This table holds the volume per atom and density of states near the Fermi level for 8 crystals of four elements. None of it is measured: the numbers were computed with PBEsol, using SIESTA. The mean atomic mass is not a calculated result. It follows directly from the formula.

| crystal | mean atomic mass (u) | volume per atom (Å³) | DOS within 0.2 eV of the Fermi level (states/eV per atom) |
|---|---|---|---|
| TiVCN (R3m) | 31.2 | 9.1 | 0.4 |
| Ti2NClF2 (Pmmm) | 30.5 | 13.3 | 0.4 |
| TiAlCuAg (P4mm) | 61.6 | 14.7 | 0.7 |
| HfVW2Si4 (Pmm2) | 88.7 | 14.9 | 0.6 |
| ZrTiTa2Si4 (Pmmm) | 76.7 | 15.7 | 0.5 |
| InNiAgAu (F-43m) | 119.6 | 16.0 | 0.4 |
| Zr2HfNiSi4 (Pm) | 66.5 | 16.2 | 0.5 |
| GaAg3Pd3Sb (R3m) | 104.3 | 16.5 | 0.3 |

On the whole, the volume per atom goes up as the mean atomic mass goes up. Expect some exceptions. Take HfVW2Si4 (mean atomic mass 88.7 u, volume per atom 14.9 Å³) and Zr2HfNiSi4 (mean atomic mass 66.5 u, volume per atom 16.2 Å³). The first has the higher mean atomic mass, but its volume per atom is smaller, which goes against the trend. For the 4 entries that contain titanium, the mean volume per atom comes to 13.2 Å³. For all other entries it is 15.9 Å³.